Crystals of space group Pm: Debye temperature and mean nearest-neighbour distance

So what's in the table: 17 crystals of space group Pm, with Debye temperature and mean nearest-neighbour distance for each, worked out using MACE-MPA-0 in MACE.

\begin{tabular}{lrr}
\hline
crystal & elastic Debye temperature (K) & mean nearest-neighbour distance (Å) \\
\hline
Au3Pd5Sn8 & 179.8 & 2.7725 \\
TiFe3B4 & 758.6 & 1.9667 \\
PdPt3Si4 & 329.8 & 2.4331 \\
InFeH2O4 & 562.3 & 1.4286 \\
NiPd2PtSi4 & 382.7 & 2.3901 \\
NaLiSc2Hf4O12 & 512.4 & 2.0602 \\
BiSb2As5Te6 & 167.2 & 2.8544 \\
CoNiPt2Si4 & 402.7 & 2.3249 \\
Al2Ga2SbN3 & 361.1 & 2.0160 \\
Ni2PdPtSi3Ge & 386.9 & 2.3458 \\
AlGa2BP3N & 428.8 & 1.9901 \\
Ta4NbMo3C4 & 425.8 & 2.1587 \\
PdPt2IrSi4 & 353.7 & 2.4319 \\
AlGa2As2N & 323.9 & 2.1965 \\
NiPd2RuSi4 & 432.9 & 2.3897 \\
Ge2BiSb3Te8 & 128.1 & 2.9889 \\
BaZrAl4SiGe3 & 301.4 & 2.6056 \\
\hline
\end{tabular}

Debye temperature and mean nearest-neighbour distance mostly pull in opposite directions in this table. It doesn't hold for NiPd2RuSi4 compared with Al2Ga2SbN3. Its Debye temperature is higher (432.9 K against 361.1 K), yet its mean nearest-neighbour distance, at 2.3897 Å, is larger than that of Al2Ga2SbN3, at 2.0160 Å. Of all the crystals listed, TiFe3B4 comes out with the highest Debye temperature, 758.6 K, while Ge2BiSb3Te8 has the lowest, 128.1 K. Calculations like these don't tell us whether all of these crystals can actually be made. Some of them exist only on paper.